## Computed band gap and ionisation energy of films that contain lithium

The table lists 7 films that contain lithium. For each, it gives the band gap and ionisation energy. The values were calculated with vdW-DF-C09 in SIESTA. We did not relax the structures here. That had been done earlier with PBEsol.

\begin{tabular}{lrrrr}
\hline
crystal & crystal structure & film & band gap (eV) & ionisation energy (eV) \\
\hline
RbLiSe(100) & P4/nmm & 16.0 Å & 2.24 & 3.782 \\
LiTaO3(11-20) & R3c & 10.3 Å & 3.41 & 6.836 \\
LiHC2O2(010) & P-1 & 14.1 Å & 2.95 & 6.215 \\
Li3Al2GaO6(010) & C2/m & 12.8 Å & 3.48 & 6.070 \\
Li6SbAs(10-10) & R-3m & 6.5 Å & 0.55 & 3.152 \\
Li4TaAlO6(010) & Amm2 & 10.3 Å & 3.20 & 5.187 \\
LiIO3(10-10) & P6\_3 & 14.0 Å & 3.44 & 6.356 \\
\hline
\end{tabular}

Band gap and ionisation energy tended to rise together. A larger band gap usually came with a higher ionisation energy. Li3Al2GaO6(010) went against this. Its band gap was larger than that of LiTaO3(11-20) (3.48 eV against 3.41 eV). Yet its ionisation energy was lower: 6.070 eV against 6.836 eV. LiTaO3(11-20) had the highest ionisation energy in the table, 6.836 eV. Li6SbAs(10-10) had the lowest, 3.152 eV.